# Band gaps of crystals that contain sulfur

For this table I ran GPAW with PBE+D3(BJ) on 9 crystals that contain sulfur and took their band gaps from the output. All structures had been relaxed with PBEsol first, and I used them as they were. The mean atomic mass is not something I calculated. It follows directly from the formula.

\begin{tabular}{lrrr}
\hline
crystal & structure & mean atomic mass (u) & band gap (eV) \\
\hline
BeHgS2 & P4/mmm & 68.4 & 0.00 \\
BeCdSeS & R3m & 58.1 & 1.97 \\
In4Te2SeS & I-4m2 & 103.2 & 0.00 \\
Zn3Cd3SeS5 & Cm & 64.4 & 1.34 \\
HgPbS2 & P4/mmm & 118.0 & 0.00 \\
Ag3AsS4 & Pmn2\_1 & 65.8 & 0.30 \\
InAgS2 & P3m1 & 71.7 & 0.00 \\
CsKSI3Br3 & R3m & 91.6 & 0.70 \\
SnS2 & Fd-3m & 60.9 & 1.17 \\
\hline
\end{tabular}

Split by whether they contain selenium, the crystals give mean band gaps of 1.10 eV (those 3) and 0.36 eV (the rest). There is a loose tendency for crystals with a higher mean atomic mass to have a smaller band gap. I'd point out CsKSI3Br3 and BeHgS2 as a counterexample. CsKSI3Br3 has a mean atomic mass of 91.6 u and BeHgS2 one of 68.4 u, while their band gaps are 0.70 eV and 0.00 eV, so the band gap of CsKSI3Br3 is larger.

Calculations of this kind do not tell us whether all of these crystals can actually be made, and some of them exist only on paper.